**Calculated lattice parameter c, lattice parameter b and mean nearest-neighbour distance of crystals of space group Pmmm that contain oxygen**

For 8 crystals of space group Pmmm that contain oxygen I have computed the lattice parameter c, lattice parameter b and mean nearest-neighbour distance with PET-OMat-S+D3(BJ), using UPET. The results are collected in the table below. The mean atomic mass in the table is not a result of the calculations. It follows directly from the chemical formula.

| crystal | mean atomic mass (u) | c (Å) | b (Å) | mean nearest-neighbour distance (Å) |
|---|---|---|---|---|
| GeSn3O8 | 46.4 | 6.71 | 6.65 | 2.01 |
| ZrTi3O8 | 30.2 | 6.63 | 6.61 | 1.98 |
| ZrGe3O8 | 36.4 | 6.54 | 6.47 | 1.92 |
| SiGeSn2O8 | 38.8 | 6.57 | 6.45 | 1.91 |
| ZrSi3O8 | 25.3 | 6.31 | 6.25 | 1.81 |
| BaSrZrHfO6 | 59.1 | 5.89 | 5.89 | 2.25 |
| BaSrTiSnO6 | 48.8 | 5.72 | 5.70 | 2.16 |
| Mg3ZnO4 | 25.3 | 5.99 | 4.23 | 2.11 |

Looking down the table, I see that the crystals with a larger lattice parameter c mostly show a larger lattice parameter b too. I note an exception in SiGeSn2O8 and ZrGe3O8. Although SiGeSn2O8 has a larger lattice parameter c (6.57 Å) than ZrGe3O8 (6.54 Å), its lattice parameter b of 6.45 Å is smaller than the 6.47 Å found for ZrGe3O8. If I take only the 3 crystals that contain germanium, the mean lattice parameter c comes to 6.61 Å. The remaining crystals give a mean of 6.11 Å. The largest lattice parameter c in the table belongs to GeSn3O8 and the smallest to BaSrTiSnO6.